# Results: ionisation energy, electron affinity and band gap of films with (010) faces

Calculated values of ionisation energy, electron affinity and band gap are given for 8 films with (010) faces. All calculations were carried out in GPAW at the LDA level. The crystal structures used here had previously been relaxed with PBEsol.

| crystal | crystal structure | film | ionisation energy (eV) | electron affinity (eV) | band gap (eV) |
|---|---|---|---|---|---|
| TiO2(010) | Pnma | 7.5 Å | 8.04 | 4.757 | 3.3 |
| GaHO2(010) | Pnma | 6.0 Å | 7.73 | 4.840 | 2.9 |
| ZnBeTeS(010) | Cm | 9.7 Å | 5.83 | 3.678 | 2.2 |
| Si2GeN4(010) | P2_1/m | 6.0 Å | 6.29 | 4.687 | 1.6 |
| Cs2RbKS6(010) | Cm | 7.6 Å | 4.56 | 3.017 | 1.5 |
| InI(010) | Cmcm | 18.7 Å | 4.81 | 3.564 | 1.2 |
| Bi2Se3(010) | Pnma | 8.2 Å | 5.44 | 4.297 | 1.1 |
| GeSnO4(010) | Cmmm | 16.4 Å | 7.62 | 6.822 | 0.8 |

The electron affinities range from 3.017 eV for Cs2RbKS6(010) to 6.822 eV for GeSnO4(010). In general, the electron affinity is larger where the ionisation energy is higher. This does not hold for TiO2(010) compared with GeSnO4(010). With a higher ionisation energy, 8.04 eV versus 7.62 eV, TiO2(010) nonetheless has a smaller electron affinity, 4.757 eV versus 6.822 eV. A comparison of GaHO2(010) and GeSnO4(010) shows that a similar ionisation energy (7.73 eV, 7.62 eV) does not imply a similar electron affinity (4.840 eV, 6.822 eV). For the subset of 3 crystals that contain oxygen, the average electron affinity amounts to 5.473 eV, whereas the other crystals average 3.849 eV.